## Effective electron mass and effective hole mass for sheets that contain selenium

For 6 sheets that contain selenium, the effective electron mass and effective hole mass were calculated in FLEUR at the LDA level and are listed in the table. The crystal structures were relaxed beforehand with PBE+D3(BJ).

```
crystal           form  electron mass (mₑ)  hole mass (mₑ)
GaInTeSe  single layer                0.14             0.2
HfSe2     single layer                0.30             0.2
SnSe2         2 layers                0.30             0.3
HfSeS     single layer                0.34             0.2
WSe2          4 layers                0.49             0.8
WSeS          4 layers                0.54             0.6
```

- Sorting by effective electron mass roughly sorts by effective hole mass too: a larger effective electron mass mostly goes with a larger effective hole mass.
- An exception appears with HfSeS, whose effective electron mass of 0.34 mₑ exceeds that of SnSe2 (0.30 mₑ). Its effective hole mass, 0.2 mₑ, is nevertheless smaller than that of SnSe2, 0.3 mₑ.
- Of all entries, WSeS reaches the largest effective electron mass with 0.54 mₑ, while GaInTeSe stays at 0.14 mₑ, the smallest value listed.